**Results for point defects in crystals that contain barium: substitution energy, density of states near the Fermi level and distance to the site's neighbours**

Calculations with PBEsol in VASP 6.6.1 gave the substitution energy, density of states near the Fermi level and distance to the site's neighbours of 7 point defects in crystals that contain barium, which are listed in the table.

| crystal | crystal structure | defect | substitution energy (eV) | DOS within 0.4 eV of the Fermi level (states/eV per atom) | mean distance to neighbours (Å) |
|---|---|---|---|---|---|
| BaLaCuBO5 | P4bm | In-doped, cell of 36 atoms | -1.0 | 0.04 | 2.07 |
| Ba2CuO3 | Immm | S-doped, cell of 30 atoms | 2.4 | 0.13 | 2.24 |
| Ba2TiNbO6 | P4/mmm | Sb-doped, cell of 40 atoms | 6.4 | 0.17 | 2.20 |
| BaCu2AsP | I4mm | Si-doped, cell of 25 atoms | 0.4 | 0.40 | 2.39 |
| BaIr2P2 | I4/mmm | Rb-doped, cell of 25 atoms | 1.4 | 0.43 | 3.61 |
| BaSi2 | P6/mmm | Sr-doped, cell of 36 atoms | 0.1 | 0.52 | 3.40 |
| BaRh2 | cubic Laves | Sr-doped, cell of 24 atoms | -0.3 | 1.28 | 3.19 |

A higher density of states near the Fermi level tended to go with a larger distance to the site's neighbours. Against this, Sr-doped BaRh2 had a higher density of states near the Fermi level than Rb-doped BaIr2P2 (1.28 states/eV per atom and 0.43 states/eV per atom), while its distance to the site's neighbours was smaller (3.19 Å and 3.61 Å). The mean distance to the site's neighbours was 2.17 Å for the 3 crystals that contain oxygen and 3.15 Å for all other entries. Across the table, the distance to the site's neighbours ranged from 2.07 Å for In-doped BaLaCuBO5 to 3.61 Å for Rb-doped BaIr2P2. The defects were neutral, and their energies refer to atoms exchanged with the pure elements.